The following table reports calculated density, maximum zone-centre phonon frequency without LO shift and volume per atom for 12 crystals of space group Amm2 that contain tellurium. The calculations were made with MACE-MPA-0, and MACE 0.3.16 was used throughout.

```
crystal        density (g/cm³)  max. phonon at Γ, no LO shift (cm⁻¹)  volume per atom (Å³)
CrMoTeO9                   4.2                                   822                  13.8
MoTeSeO9                   4.6                                   810                  13.6
Mg2Pb4TeSe4S               6.6                                   267                  28.2
Sr2Zr2TeSe5                4.8                                   230                  30.5
CaZn3Te4                   4.4                                   215                  35.0
Cu4Hg2GeSnTe8              6.3                                   185                  30.6
Zn2TeSe                    6.0                                   184                  23.3
Cd2Pb4TeSe4S               7.3                                   180                  28.8
NaLaHf2Te6                 5.9                                   163                  36.0
KYHf2Te6                   5.6                                   160                  36.9
CdAu2GeTe4                 6.8                                   152                  33.3
CdSn2Pb3Te6                7.2                                   105                  33.6
```

The volume per atom ranges from 13.6 Å³ for MoTeSeO9 to 36.9 Å³ for KYHf2Te6. As a rule, the volume per atom and the maximum zone-centre phonon frequency without LO shift move in opposite directions in this table, although individual crystals may depart from this. An exception is found in Sr2Zr2TeSe5 and Zn2TeSe. The volume per atom of Sr2Zr2TeSe5 is larger (30.5 Å³ against 23.3 Å³), but its maximum zone-centre phonon frequency without LO shift, at 230 cm⁻¹, is higher than that of Zn2TeSe, at 184 cm⁻¹. Another departure concerns CaZn3Te4 and Cd2Pb4TeSe4S. Although CaZn3Te4 possesses the larger volume per atom of the two, 35.0 Å³ as opposed to 28.8 Å³, its maximum zone-centre phonon frequency without LO shift of 215 cm⁻¹ is higher than that of Cd2Pb4TeSe4S, which is 180 cm⁻¹.